Ionisation energy and minimum direct gap of films with (001) faces

For 20 films with (001) faces, the ionisation energy and minimum direct gap were calculated with HSE06@PBE in GPAW 26.7.0 and are given in the table. The calculations were based on structures previously relaxed with PBE.

```
crystal       crystal structure              film  ionisation energy (eV)  minimum direct gap (eV)
MgTa2O6(001)           P4_2/mnm            18.5 Å                   8.798                    4.714
NaF(001)              rock salt             7.0 Å                   8.603                    7.608
SrMoO4(001)              I4_1/a             9.1 Å                   8.412                    5.508
SiO2(001)                rutile             8.1 Å                   8.271                    4.401
WPbO4(001)               I4_1/a            12.3 Å                   8.238                    4.741
ZrHfO4(001)              P2_1/c             5.4 Å                   7.914                    5.234
BaI2(001)                  Pnma            10.8 Å                   7.276                    5.070
AlGaS3(001)                C2/m            13.8 Å                   7.184                    2.444
HfO2(001)                rutile            11.3 Å                   6.727                    5.139
SnS2(001)                 Fd-3m             5.3 Å                   6.655                    2.107
Na4SnS4(001)            P-42_1c            14.0 Å                   6.640                    3.001
MgO(001)              rock salt            12.8 Å                   6.529                    5.123
KI(001)               rock salt             7.2 Å                   6.479                    4.869
MgS(001)              rock salt            10.4 Å                   6.270                    4.264
SrTe2(001)                 Pa-3            15.9 Å                   5.521                    2.342
Si(001)                 diamond   9.6 Å, H-capped                   5.488                    1.991
CaO(001)              rock salt            14.5 Å                   5.336                    4.324
Si2Ge(001)                 C2/m  10.1 Å, H-capped                   5.274                    2.127
Ba2HfO4(001)             I4/mmm            13.6 Å                   4.880                    4.216
PbS(001)              rock salt            15.1 Å                   4.740                    1.276
```

Where the minimum direct gap is larger, the ionisation energy is usually higher too. An exception is CaO(001): its minimum direct gap is larger than that of SnS2(001) (4.324 eV against 2.107 eV), yet its ionisation energy is lower (5.336 eV against 6.655 eV).

The minimum direct gap of SiO2(001) (4.401 eV) is close to that of CaO(001) (4.324 eV), while the ionisation energy differs markedly: 8.271 eV against 5.336 eV. An ionisation energy of 8.798 eV is calculated for MgTa2O6(001), the highest value in the table. The lowest, 4.740 eV, belongs to PbS(001).